Calculated density, minimum direct gap and volume per atom of crystals of space group Pm-3m

The following values of the density, minimum direct gap and volume per atom refer to 9 crystals of space group Pm-3m and were obtained from r2SCAN+rVV10 calculations performed with VASP. Unlike the other columns, the mean atomic mass is obtained from the formula alone and not from the calculations.

| crystal | density (g/cm³) | minimum direct gap (eV) | volume per atom (Å³) | mean atomic mass (u) |
|---|---|---|---|---|
| Ca3GeO | 3.33 | 0.2 | 20.8 | 42 |
| Rb3AuO | 4.78 | 0.3 | 32.6 | 94 |
| Ca3BiAs | 4.06 | 0.4 | 33.1 | 81 |
| Ca3AsP | 2.40 | 0.6 | 31.3 | 45 |
| Ca3SbN | 3.74 | 0.7 | 22.7 | 51 |
| Ca3BiN | 4.89 | 0.7 | 23.3 | 69 |
| K3AuO | 3.93 | 0.7 | 27.9 | 66 |
| Ca3SbAs | 3.23 | 1.0 | 32.6 | 63 |
| Hf3SnO8 | 10.15 | 1.1 | 10.7 | 65 |

Among the crystals listed, Hf3SnO8 has the highest density, at 10.15 g/cm³, and Ca3AsP the lowest, at 2.40 g/cm³. The mean atomic mass and the density tend to increase together: where the mean atomic mass is higher, the density is mostly higher too.

An exception is Ca3BiAs compared with Hf3SnO8: its mean atomic mass is higher, 81 u against 65 u, yet its density, 4.06 g/cm³, is lower than the 10.15 g/cm³ of Hf3SnO8. The lower density of Ca3BiAs compared with Hf3SnO8 comes from its volume per atom, 33.1 Å³ as opposed to 10.7 Å³, which more than offsets the greater mass of its atoms.